For 9 crystals that contain lanthanum, the formation energy, minimum direct gap and effective electron mass were calculated with PBEsol, using VASP 6.6.1. The results are collected in the table that follows. The mean atomic mass in the table is not a result of the calculations. It follows directly from the chemical formula.

```
crystal             mean atomic mass (u)  formation energy (eV/atom)  minimum direct gap (eV)  electron mass (mₑ)
La2I2NCl (P-4m2)                      97                      -1.426                    1.405               0.637
LaLu3O6 (P3m1)                        76                      -3.517                    4.020               1.470
La4SeS3O4 (Cm)                        66                      -2.712                    1.692               0.511
La2In2N3F3 (Pm)                       61                      -1.738                    1.415               0.368
NaLaTa2O7 (P4/mmm)                    58                      -2.932                    2.263               0.502
LaYO3 (P2_1/m)                        55                      -3.577                    4.107               1.141
LaScO3 (Pnma)                         46                      -3.645                    3.935               1.232
LaYGa2O6 (P3m1)                       46                      -2.440                    1.440               0.320
LaAl2SbO6 (I-42m)                     41                      -2.763                    1.887               0.284
```

Broadly speaking, minimum direct gap and formation energy move in opposite directions in this table. The trend fails for LaLu3O6 against LaScO3: LaLu3O6 leads in minimum direct gap (4.020 eV against 3.935 eV), but its formation energy is higher (-3.517 eV/atom against -3.645 eV/atom). The minimum direct gap ranges from 1.405 eV for La2I2NCl to 4.107 eV for LaYO3.